Listed below are the change in volume per atom, substitution energy and distance to the site's neighbours of 6 silver-doped crystals. The values were calculated with SevenNet 0.13.0 at the SevenNet-0+D3(BJ) level.

| crystal | crystal structure | defect | change in volume (%) | substitution energy (eV) | mean distance to neighbours (Å) |
|---|---|---|---|---|---|
| SiO2 | I4_1/amd | Ag-doped, cell of 30 atoms | 8.33 | 11.535 | 2.0404 |
| MgO | rock salt | Ag-doped, cell of 32 atoms | 2.86 | 6.230 | 2.2483 |
| MgZnSi2O6 | R3 | Ag-doped, cell of 40 atoms | 2.10 | 3.516 | 2.1249 |
| Mg7ZnS8 | Cmmm | Ag-doped, cell of 48 atoms | 0.85 | 3.211 | 2.6610 |
| CuInS2 | I-42d | Ag-doped, cell of 32 atoms | -0.22 | 1.608 | 2.4846 |
| ZnSnP2 | I-42d | Ag-doped, cell of 32 atoms | -0.46 | 2.503 | 2.4607 |

The highest substitution energy is found for Ag-doped SiO2 (11.535 eV), the lowest for Ag-doped CuInS2 (1.608 eV). A broad positive correlation between change in volume per atom and substitution energy is observed, with a larger change in volume per atom mostly going together with a higher substitution energy. One counterexample is found in Ag-doped CuInS2, whose change in volume per atom is larger than that of Ag-doped ZnSnP2 (-0.22 % against -0.46 %) while its substitution energy is lower (1.608 eV against 2.503 eV). A mean substitution energy of 7.094 eV is found for the 3 crystals that contain oxygen, and of 2.441 eV for the others.

The defects considered are neutral, and the pure elements serve as reference for the exchanged atoms in their energies.